For 8 crystals that contain cobalt, the density and mean nearest-neighbour distance were calculated in VASP with RPBE, and the table collects the results. The mean atomic mass came from the formula, not from the calculations.

| crystal | density (g/cm³) | mean nearest-neighbour distance (Å) | mean atomic mass (u) |
|---|---|---|---|
| Fe2Co3Pd3 (P-4m2) | 9.460 | 2.61 | 76 |
| GaCo (CsCl type) | 8.684 | 2.52 | 64 |
| CoGe (P2_13) | 8.557 | 2.39 | 66 |
| CoCu (P4/mmm) | 8.551 | 2.49 | 61 |
| Co2SiGe (Pmn2_1) | 7.159 | 2.33 | 55 |
| AlCo (R-3m) | 5.624 | 2.51 | 43 |
| AlCo (P4/nmm) | 5.557 | 2.45 | 43 |
| CoNiSi4 (P4/nmm) | 4.819 | 2.32 | 38 |

Fe2Co3Pd3 had the largest mean nearest-neighbour distance, 2.61 Å, and CoNiSi4 the smallest, 2.32 Å. On the whole, the mean nearest-neighbour distance rose with the density, though not in every case. CoGe and AlCo (R-3m) went against this. CoGe had the higher density, 8.557 g/cm³ against 5.624 g/cm³, but its mean nearest-neighbour distance, 2.39 Å, was smaller than the 2.51 Å of AlCo (R-3m).